### Surface energy and mean nearest-neighbour distance in films that contain scandium

I ran PET-OMat-S calculations in UPET 0.3.1 for 6 films that contain scandium, and the table collects the resulting surface energy and mean nearest-neighbour distance.

```
crystal          crystal structure    film  surface energy (J/m²)  mean nearest-neighbour distance (Å)
Sc3CoC4(100)                  Immm   8.4 Å                   1.71                                 1.84
MgSc2N(11-20)             P6_3/mmc   8.0 Å                   1.13                                 2.35
ScInO3(100)                   C2/m  11.5 Å                   0.80                                 2.07
ScInSe3(11-20)            P6_3/mmc   4.3 Å                   0.17                                 2.62
Sc2InNi2(100)               P4/mbm  10.6 Å                   1.38                                 2.60
ScGaInN3(11-20)               P3m1   9.5 Å                   1.55                                 2.04
```

The surface energy and the mean nearest-neighbour distance largely move against each other: the higher the one, the smaller the other, as a rule. The tendency does not hold for Sc2InNi2(100) compared with ScInO3(100). Although the surface energy of Sc2InNi2(100) is higher (1.38 J/m² against 0.80 J/m²), its mean nearest-neighbour distance, 2.60 Å, is larger than the 2.07 Å of ScInO3(100). Of all the crystals in the table, Sc3CoC4(100) has the highest surface energy, 1.71 J/m². The lowest surface energy, 0.17 J/m², belongs to ScInSe3(11-20).